### Shear modulus, density and longitudinal speed of sound across a set of crystals of three elements

For this exercise we calculated the shear modulus, density and longitudinal speed of sound of 8 crystals of three elements with PBE, using SIESTA 5.4.2, and collected the results in the table.

```
crystal      structure  shear modulus (GPa)  density (g/cm³)  longitudinal speed of sound (km/s)
Ga2HgTe4           I-4                 15.8             5.96                               2.804
K4HBr3           Pm-3m                  7.6             2.32                               3.216
Na4Br3F          Pm-3m                 13.1             2.93                               3.688
AlAgTe2          I-42d                 17.6             5.15                               3.811
RbK3H4           Pm-3m                 10.2             1.75                               3.934
NaHF2             R-3m                 11.8             2.05                               4.663
ZrPdSn    half-Heusler                 54.5             8.01                               4.885
Al4P3N           P-43m                 55.8             2.49                               8.273
```

The shear modulus is highest for Al4P3N, at 55.8 GPa, and lowest for K4HBr3, at 7.6 GPa. Crystals with a higher shear modulus mostly have a higher density as well, although this is a tendency rather than a strict rule.

Al4P3N and Ga2HgTe4 go against this. The shear modulus is higher for Al4P3N (55.8 GPa) than for Ga2HgTe4 (15.8 GPa), whereas the density of Al4P3N, 2.49 g/cm³, is lower than that of Ga2HgTe4, 5.96 g/cm³. Averaged over the 3 crystals that contain hydrogen, the shear modulus is 9.9 GPa. For the remaining crystals the average is 31.4 GPa.